I ran PBEsol calculations in the unnamed code for 12 crystals of space group P2_1/m, and the table gives the band gap and maximum zone-centre phonon frequency without LO shift that came out of them. The mean atomic mass is not a result of the calculations. It follows from the formula.

| crystal | band gap (eV) | max. phonon at Γ, no LO shift (cm⁻¹) | mean atomic mass (u) |
|---|---|---|---|
| Sb4SeS5 | 0.99 | 317.1 | 73 |
| HfVS4 | 0.00 | 358.5 | 60 |
| NiPdSiGe | 0.00 | 363.5 | 66 |
| Si3Sn | 0.00 | 476.0 | 51 |
| Si3Ge | 0.18 | 494.6 | 39 |
| Sn3P2N2 | 0.00 | 757.9 | 64 |
| PbTiO3 | 2.97 | 797.5 | 61 |
| Si3C | 0.00 | 813.0 | 24 |
| Ge3P2N2 | 0.16 | 834.6 | 44 |
| PbSO3 | 3.24 | 913.7 | 57 |
| Si3P2N2 | 0.00 | 992.3 | 25 |
| CsPH2O4 | 5.29 | 2526.8 | 29 |

The maximum zone-centre phonon frequency without LO shift ranges from 317.1 cm⁻¹ for Sb4SeS5 to 2526.8 cm⁻¹ for CsPH2O4. A higher mean atomic mass usually goes with a lower maximum zone-centre phonon frequency without LO shift here.

Compare PbTiO3 with Si3Sn. Although PbTiO3 has the higher mean atomic mass, 61 u against 51 u, its maximum zone-centre phonon frequency without LO shift of 797.5 cm⁻¹ is higher than that of Si3Sn, 476.0 cm⁻¹. Averaged over the 3 crystals that contain oxygen, the maximum zone-centre phonon frequency without LO shift is 1412.7 cm⁻¹, compared with 600.8 cm⁻¹ for the remaining crystals.